# Computed shear modulus, elastic constant C13 and elastic constant C12 for a set of crystals that contain gallium

The shear modulus, elastic constant C13 and elastic constant C12 given here for 15 crystals that contain gallium were obtained by calculation, with PBEsol as the method and VASP as the code. No calculation is needed for the mean atomic mass, since it follows from the formula alone. Whether every crystal listed here can actually be made is not something these calculations reveal, and some are known only as hypothetical structures.

```
crystal	structure	shear modulus (GPa)	C13 (GPa)	mean atomic mass (u)	C12 (GPa)
Ga2FePt	P4/mmm	50.3	163	97.59	186.5
LuGa2InO6	P-3m1	78.8	143	52.52	140.5
GaIn2N3	I-4m2	65.0	125	56.90	62.5
Ga2Au	CdI2 type	26.7	82	112.14	58.4
Ga2Cu	CdI2 type	33.5	69	67.66	76.0
GaInP2	P-4m2	40.5	56	61.62	30.1
GaB2As3	P3m1	73.0	48	52.68	48.0
AlGa3Se6	R3	24.3	45	71.00	65.9
AlGa4Sb5	I-4m2	30.8	38	91.47	20.2
Ga3In2As2P3	R3m	38.4	37	68.16	42.3
Al2GaSb2P	P3m1	33.2	32	66.36	38.3
Sc2AlGaSe6	R3	30.1	29	66.04	37.5
Al3Ga3Sb5As	P3m1	30.1	26	81.15	37.8
Ga3InSb3As	P3m1	26.8	25	95.52	35.3
Ga2TeSe2	I4_1md	16.1	10	85.00	12.9
```

Comparing the columns shows that a higher elastic constant C12 mostly accompanies a higher elastic constant C13, even if the pattern has exceptions. One exception is GaInP2 compared with Ga3In2As2P3. Although the elastic constant C13 of GaInP2 is higher, at 56 GPa against 37 GPa, its elastic constant C12 of 30.1 GPa is lower than the 42.3 GPa of Ga3In2As2P3. Of the crystals in the table, Ga2FePt has the highest elastic constant C12, at 186.5 GPa, and Ga2TeSe2 the lowest elastic constant C12, at 12.9 GPa.